**Band gap and volume per atom for a set of crystals that contain oxygen**

We calculate the band gap and volume per atom of 7 crystals that contain oxygen with PBEsol+SOC, using VASP, and collect the values in the table below. We take the mean atomic mass directly from the formula rather than from the calculations.

```
crystal	structure	band gap (eV)	mean atomic mass (u)	volume per atom (Å³)
HfO2	fluorite	3.73	70	10.5
HfO2	P4_2/nmc	4.57	70	10.8
AlAgO2	P6_3/mmc	1.56	42	10.9
TaAgO3	cubic perovskite	1.59	67	12.4
RbTaO3	cubic perovskite	1.83	63	13.1
SiO2	Fd-3m	5.47	20	17.1
SnO2	Fd-3m	1.61	50	28.8
```

We find no clear connection between the mean atomic mass and the band gap of these crystals. The band gap is largest for SiO2, at 5.47 eV, and smallest for AlAgO2, at 1.56 eV.